Band gap and effective hole mass calculated for crystals that contain chlorine

The following table reports calculated band gap and effective hole mass for 6 crystals that contain chlorine, obtained with PBE in FLEUR MaX-R8.1. Prior to these calculations, the crystal structures were relaxed with PBEsol.

```
crystal	band gap (eV)	hole mass (mₑ)
SrCl2 (fluorite)	5.45	1.04
BaCl2 (P-62m)	4.57	1.13
TlCl (Cmcm)	2.28	0.47
TlCl (CsCl type)	1.93	0.37
In3Br2Cl (P-6m2)	0.98	0.23
CsTlGe2Cl6 (P4/mmm)	0.60	0.06
```

The band gap ranges from 0.60 eV for CsTlGe2Cl6 to 5.45 eV for SrCl2. A larger effective hole mass is, for most of the crystals, accompanied by a larger band gap. For BaCl2 and SrCl2 the trend is reversed: BaCl2 has the larger effective hole mass of the two (1.13 mₑ against 1.04 mₑ), while its band gap is smaller (4.57 eV against 5.45 eV). For the 3 crystals that contain thallium, we obtain a mean band gap of 1.60 eV, while the rest average 3.67 eV.